### Results for crystals of space group C2/m that contain oxygen: density and volume per atom

SevenNet-l3i5 calculations in SevenNet give the density and volume per atom shown below for 16 crystals of space group C2/m that contain oxygen.

```
crystal     density (g/cm³)  volume per atom (Å³)
CrPdO2                6.672                11.848
Mg4Zn2CdO7            5.128                10.463
LaAlO3                4.918                14.443
BaMoP2O8              3.920                14.939
Mg2Cd3O5              6.368                12.148
Li5TaO5               4.442                10.047
Sr2PtTeO6             5.956                16.558
Na2IrO3               6.728                11.772
LaGaO3                5.562                15.322
MgGeO3                4.546                10.588
ScAlCu2O4             4.689                11.644
Bi8Te3SeO8            9.206                20.397
Gd2O3                 8.152                14.768
Ba2SO5                4.333                18.525
HfNb3O8               6.503                12.453
Zr3Hf2O10             7.822                11.190
```

Sorting by the volume per atom gives no clear trend in the density. The density in g/cm³ is the mean atomic mass in u, divided by the volume per atom in Å³, times 1.6605. Values of density run from 3.920 g/cm³ (BaMoP2O8) up to 9.206 g/cm³ (Bi8Te3SeO8).